Calculated distance to the site's neighbours and maximum gap near the Fermi level of point defects in crystals that contain gallium

For 7 point defects in crystals that contain gallium, the table reports the distance to the site's neighbours and maximum gap near the Fermi level as calculated with r2SCAN in the unnamed code.

| crystal | crystal structure | defect | mean distance to neighbours (Å) | max. gap near the Fermi level (eV) |
|---|---|---|---|---|
| GaIn6P7 | R3m | 5.56% Ge | 2.411 | 0.597 |
| AlGa2Sb3 | C222_1 | 25% Mg | 2.773 | 0.712 |
| Ga5As4P | Imm2 | Ge-doped, cell of 30 atoms | 2.415 | 1.030 |
| GaInS2 | – | 25% Ge, sheet | 2.528 | 1.047 |
| Al4Ga2As3P3 | P3m1 | Zn-doped, cell of 48 atoms | 2.400 | 1.419 |
| GaAgO2 | R-3m | Pb-doped, cell of 28 atoms | 2.323 | 1.529 |
| AlGa2P3 | Imm2 | Te-doped, cell of 30 atoms | 2.671 | 1.841 |

No clear pattern connects the maximum gaps near the Fermi level in this table with the distances to the site's neighbours. The maximum gap near the Fermi level ranges from 0.597 eV for GaIn6P7 with 5.56% Ge to 1.841 eV for Te-doped AlGa2P3.